### Computed minimum direct gap, volume per atom and formation energy for crystals of space group I4/mmm

For 19 crystals of space group I4/mmm, the table lists minimum direct gap, volume per atom and formation energy. These are calculated values, obtained with HSE06 in VASP.

<table>
<tr><th>crystal</th><th>minimum direct gap (eV)</th><th>volume per atom (Å³)</th><th>formation energy (eV/atom)</th></tr>
<tr><td>Sr2SiO4</td><td>6.3</td><td>12.0</td><td>-2.92</td></tr>
<tr><td>Ca2SnO4</td><td>5.1</td><td>13.7</td><td>-2.43</td></tr>
<tr><td>Ca2HfO4</td><td>5.5</td><td>14.1</td><td>-3.28</td></tr>
<tr><td>Ca2ZrO4</td><td>5.0</td><td>14.4</td><td>-3.20</td></tr>
<tr><td>Sr2SnO4</td><td>4.9</td><td>14.8</td><td>-2.47</td></tr>
<tr><td>Ca2PbO4</td><td>3.4</td><td>15.0</td><td>-1.94</td></tr>
<tr><td>ZrPb2O4</td><td>2.8</td><td>15.7</td><td>-2.03</td></tr>
<tr><td>Sr2PbO4</td><td>3.3</td><td>16.1</td><td>-2.01</td></tr>
<tr><td>Ba2ZrO4</td><td>4.8</td><td>16.8</td><td>-3.25</td></tr>
<tr><td>MgGe2SeS2</td><td>0.9</td><td>19.9</td><td>-0.55</td></tr>
<tr><td>MgSn2SeS2</td><td>1.1</td><td>23.9</td><td>-0.69</td></tr>
<tr><td>Rb2Li2Br2O</td><td>3.4</td><td>24.6</td><td>-1.57</td></tr>
<tr><td>MgPb2SeS2</td><td>1.8</td><td>24.8</td><td>-0.82</td></tr>
<tr><td>Ca2HfSe4</td><td>1.0</td><td>27.8</td><td>-1.63</td></tr>
<tr><td>HfPb2Se4</td><td>0.9</td><td>28.7</td><td>-0.76</td></tr>
<tr><td>Sr2HfSe4</td><td>1.2</td><td>29.3</td><td>-1.81</td></tr>
<tr><td>Ba2HfSe4</td><td>1.4</td><td>31.0</td><td>-1.97</td></tr>
<tr><td>Rb2K2Br2O</td><td>2.1</td><td>34.0</td><td>-1.55</td></tr>
<tr><td>Cs2Rb2Br2O</td><td>1.5</td><td>41.7</td><td>-1.48</td></tr>
</table>

The formation energy is highest for MgGe2SeS2, at -0.55 eV/atom, and lowest for Ca2HfO4, at -3.28 eV/atom. In most cases a larger minimum direct gap goes with a lower formation energy, although there are exceptions. Rb2Li2Br2O has a larger minimum direct gap than Ba2HfSe4 (3.4 eV against 1.4 eV), but its formation energy, -1.57 eV/atom, is higher than that of Ba2HfSe4, -1.97 eV/atom. Going down the group in the series Ca2HfSe4 -1.63 eV/atom, Sr2HfSe4 -1.81 eV/atom, Ba2HfSe4 -1.97 eV/atom, the formation energy falls at every step.